# Calculated gap between filled and empty levels, maximum atomic spin moment and substitution energy of point defects in crystals that contain titanium

For 6 point defects in crystals that contain titanium, the gap between filled and empty levels, maximum atomic spin moment and substitution energy were calculated in the unnamed code at the HSE06 level and are listed below.

| crystal | crystal structure | defect | gap between filled and empty levels (eV) | max. spin moment of an atom (μB) | substitution energy (eV) |
|---|---|---|---|---|---|
| BaTiO3 | Amm2 | As-doped, cell of 40 atoms | 1.057 | 0.412 | 8.233 |
| SrTiO3 | I4/mcm | Re-doped, cell of 40 atoms | 1.434 | 1.564 | 5.568 |
| PbTiO3 | P4mm | As-doped, cell of 40 atoms | 1.445 | 0.163 | 7.450 |
| TiBi2O5 | Cmc2_1 | P-doped, cell of 32 atoms | 1.505 | 0.472 | 5.492 |
| Ti3Pb2O8 | C2/m | Ga-doped, cell of 26 atoms | 1.515 | 0.651 | 0.093 |
| TiO2 | I4_1/amd | Na-doped, cell of 54 atoms | 2.924 | 0.343 | 9.912 |

The highest substitution energy in the table belongs to Na-doped TiO2 (9.912 eV), the lowest to Ga-doped Ti3Pb2O8 (0.093 eV). Where substitution energy is higher, maximum atomic spin moment is usually smaller. Compare As-doped BaTiO3 with As-doped PbTiO3. The substitution energy of As-doped BaTiO3 is higher (8.233 eV against 7.450 eV), yet its maximum atomic spin moment (0.412 μB) is larger than that of As-doped PbTiO3 (0.163 μB).